The following table gives calculated values for the volume per atom, maximum atomic spin moment and formation energy of 7 crystals that contain aluminium. The calculations were carried out in VASP with PBE. We should point out that the mean atomic mass is simply obtained from the formula and was not calculated.

```
crystal               volume per atom (Å³)  mean atomic mass (u)  max. spin moment of an atom (μB)  formation energy (eV/atom)
VCr2AlO6 (R3)                         9.75                 27.79                               2.9                       −2.27
AlCoNiRu (F-43m)                     12.31                 61.42                               1.1                       −0.17
V3Al2B (P4_132)                      12.90                 36.27                               0.0                       −0.32
Al6NiCu3 (P3m1)                      14.66                 41.12                               0.0                       −0.29
Hf6Al8Ga8Ni7 (Fm-3m)                 15.08                 77.77                               0.0                       −0.51
La3Al7Fe4 (Immm)                     18.58                 59.21                               0.0                       −0.24
EuAl2In2 (Imm2)                      24.93                 87.11                               6.6                       −0.22
```

Broadly speaking, the mean atomic mass increases with the volume per atom in this set, so that a larger volume per atom generally means a higher mean atomic mass. The trend does not hold for Al6NiCu3 and AlCoNiRu. Although the volume per atom of Al6NiCu3 is larger (14.66 Å³ compared with 12.31 Å³), its mean atomic mass of 41.12 u is lower than the 61.42 u of AlCoNiRu.

As a rule, PBE slightly overestimates volumes compared with measurement. The densities are therefore slightly too low. Not every crystal in this list is known to be makeable. Calculations of this kind cannot decide that, and some of these crystals exist only on paper.